The following table contains the net spin moment per atom and work function of 11 films that contain manganese. All values are calculated, using revPBE in SIESTA. Structural relaxation was carried out separately, with PBEsol, before the present calculations.

| crystal | crystal structure | film | net moment per atom (μB) | work function (eV) |
|---|---|---|---|---|
| VMn2CrAs4(010) | – | 12 Å, V at the surface | 0.9 | 2.976 |
| MnCoNiPd(110) | Pmm2 | 6.4 Å | 1.7 | 4.456 |
| Mn2CrFeAs4(010) | – | 12 Å, Fe at the surface | 0.9 | 3.397 |
| MnCdTe2(11-20) | P-3m1 | 6.2 Å | 1.2 | 4.635 |
| Mn2CoNiP2(010) | P2_1/m | 5.1 Å | 1.0 | 4.253 |
| Mn2ZnAl(110) | P4/mmm | 5.8 Å | 1.5 | 3.922 |
| MnCrAs2(010) | – | 12 Å, Cr at the surface | 1.0 | 3.280 |
| CsMn2P2(101) | I4/mmm | 7.3 Å | 1.0 | 3.400 |
| Mn6Fe9Pt5(111) | – | 11 Å, Mn at the surface | 2.4 | 4.422 |
| Mn2CrMoAs4(010) | – | 12 Å, Mo at the surface | 0.7 | 2.928 |
| MnNi(110) | CsCl type | 8.1 Å | 2.2 | 4.272 |

A larger net spin moment per atom generally goes together with a larger work function in this table. Comparing MnNi(110) with MnCdTe2(11-20) gives a counterexample. The net spin moment per atom is larger for MnNi(110) (2.2 μB against 1.2 μB), while the work function is smaller (4.272 eV against 4.635 eV). MnCdTe2(11-20) shows the largest work function, 4.635 eV, whereas Mn2CrMoAs4(010) shows the smallest, 2.928 eV. Taking the 4 crystals that contain chromium as a group gives a mean work function of 3.145 eV, compared with 4.194 eV for the rest of the table.